The minimum optical phonon frequency, volume per atom and band gap of crystals that contain barium

Using GPAW at the PBE level, we obtain the minimum optical phonon frequency, volume per atom and band gap for 19 crystals that contain barium. The table below summarizes them.

<table>
<tr><th>crystal</th><th>min. optical phonon at Γ (cm⁻¹)</th><th>volume per atom (Å³)</th><th>band gap (eV)</th></tr>
<tr><td>BaS2 (I4/mmm)</td><td>82.0</td><td>31.03</td><td>1.55</td></tr>
<tr><td>BaGaGeH (P3m1)</td><td>95.8</td><td>21.87</td><td>0.00</td></tr>
<tr><td>BaGeF6 (R-3m)</td><td>37.0</td><td>14.64</td><td>5.54</td></tr>
<tr><td>BaAu2Se2 (I4/mmm)</td><td>-62.5</td><td>25.14</td><td>0.00</td></tr>
<tr><td>BaSrBi (Imm2)</td><td>36.9</td><td>43.33</td><td>0.00</td></tr>
<tr><td>BaNbAsO6 (P312)</td><td>32.4</td><td>15.16</td><td>2.04</td></tr>
<tr><td>BaSrHf2O6 (Fm-3m)</td><td>-122.9</td><td>14.67</td><td>3.63</td></tr>
<tr><td>BaCO3 (R3m)</td><td>130.7</td><td>15.76</td><td>4.45</td></tr>
<tr><td>BaCaO2 (P-6m2)</td><td>113.5</td><td>17.60</td><td>2.62</td></tr>
<tr><td>RbBa2PCl2 (P-6m2)</td><td>31.7</td><td>36.60</td><td>1.30</td></tr>
<tr><td>KBa2PCl2 (P-6m2)</td><td>37.6</td><td>35.32</td><td>1.38</td></tr>
<tr><td>BaSrHfSnO6 (I-4)</td><td>-38.3</td><td>14.31</td><td>3.81</td></tr>
<tr><td>BaSrZr2O6 (R3m)</td><td>-125.8</td><td>14.79</td><td>3.27</td></tr>
<tr><td>Ba2SnO4 (I4/mmm)</td><td>84.2</td><td>16.97</td><td>2.55</td></tr>
<tr><td>BaMg2AsP (P4mm)</td><td>74.2</td><td>29.39</td><td>1.13</td></tr>
<tr><td>BaCaSi4 (P-3m1)</td><td>92.6</td><td>23.55</td><td>0.00</td></tr>
<tr><td>Ba2AlAs (Amm2)</td><td>65.2</td><td>34.25</td><td>0.00</td></tr>
<tr><td>BaZrSe3 (P6_3/mmc)</td><td>-55.6</td><td>29.08</td><td>0.00</td></tr>
<tr><td>BaSrHf2O6 (Imm2)</td><td>25.3</td><td>14.52</td><td>3.85</td></tr>
</table>

We find no clear connection between the minimum optical phonon frequency and the volume per atom of these crystals. BaGeF6 and KBa2PCl2 have nearly the same minimum optical phonon frequency, 37.0 cm⁻¹ and 37.6 cm⁻¹, yet their volume per atom differs clearly: 14.64 Å³ against 35.32 Å³. PBE usually gives volumes slightly larger than measured, and so densities slightly too low. Negative entries in the phonon table stand for imaginary frequencies. Wherever one appears, the structure is unstable in the form given.